# Degree of spin polarisation near the Fermi level, maximum atomic spin moment and Fermi velocity of crystals of two elements

The table below gives degree of spin polarisation near the Fermi level, maximum atomic spin moment and Fermi velocity for 9 crystals of two elements, calculated with SCAN using GPAW. The structures used here are not relaxed with the same method. They were relaxed earlier with PBEsol. The mean atomic mass in the table is not a result of the calculations. It follows directly from the formula.

| crystal | structure | degree of spin polarisation (%) | max. spin moment of an atom (μB) | mean atomic mass (u) | mean Fermi velocity (×10⁵ m/s) |
|---|---|---|---|---|---|
| FeO | NiAs type | 100.00 | 3.59 | 36 | 1.73 |
| FeO | rock salt | 99.60 | 3.61 | 36 | 3.51 |
| FePd | CsCl type | 71.78 | 3.24 | 81 | 3.69 |
| FePt | CsCl type | 71.44 | 3.23 | 125 | 3.91 |
| CoSi | CsCl type | 38.07 | 0.93 | 44 | 4.01 |
| CoPd | CsCl type | 77.84 | 2.12 | 83 | 4.30 |
| TaCo | CsCl type | 28.85 | 1.61 | 120 | 4.87 |
| CrP2 | P6/mmm | 10.23 | 2.74 | 38 | 6.17 |
| MnAu | CsCl type | 30.63 | 4.02 | 126 | 9.41 |

As a rule, the Fermi velocity is lower where the degree of spin polarisation near the Fermi level is higher. This is a tendency, not a strict law. CoPd and FePt go against this tendency. CoPd has the higher degree of spin polarisation near the Fermi level of the two (77.84 % against 71.44 %), yet its Fermi velocity (4.30 ×10⁵ m/s) is higher than that of FePt (3.91 ×10⁵ m/s). MnAu has the highest Fermi velocity in the table, at 9.41 ×10⁵ m/s. The lowest Fermi velocity belongs to FeO (NiAs type), at 1.73 ×10⁵ m/s.